For 13 indium-doped crystals, the substitution energy and distance to the site's neighbours were computed at the PBE level with GPAW. The values are given in the table.

```
crystal,crystal structure,defect,substitution energy (eV),mean distance to neighbours (Å)
GaNi,CsCl type,"In-doped, cell of 32 atoms",0.781,2.6361
SnBiSbTe4,–,"In-doped, sheet, cell of 28 atoms",0.256,3.1392
SiGe,Pm,"In-doped, cell of 32 atoms",0.748,2.5944
Al5GaAs6,P3m1,"In-doped, cell of 36 atoms",0.555,2.6335
Zn4TeSe3,P-43m,"In-doped, cell of 32 atoms",1.252,2.7822
Zn2Hg2SeS3,P3m1,"In-doped, cell of 48 atoms",0.752,2.6369
Ge2SnTe3,Cm,"In-doped, cell of 24 atoms",0.114,3.1839
CdPtF6,R-3,"In-doped, cell of 32 atoms",-3.338,2.0981
LiPd3,Cu3Au type,"In-doped, cell of 32 atoms",-0.469,2.8050
FeCu2GeS4,I-42m,"In-doped, cell of 32 atoms",0.033,2.5059
BaSrAl8,C2/m,"In-doped, cell of 30 atoms",-0.006,2.8152
ZnTe,zinc blende,"In-doped, cell of 32 atoms",1.224,2.9358
Ge2Sn4Te5Se,P3m1,"In-doped, cell of 36 atoms",0.181,3.2016
```

The largest distance to the site's neighbours in the table was found for In-doped Ge2Sn4Te5Se, at 3.2016 Å, and the smallest for In-doped CdPtF6, at 2.0981 Å. The distance to the site's neighbours and the substitution energy did not follow each other in any evident way. Averaged over the 3 crystals that contain tin, the distance to the site's neighbours was 3.1749 Å. The remaining crystals averaged 2.6443 Å. All defects were neutral. Defect energies were calculated with the pure elements as the source and sink of exchanged atoms.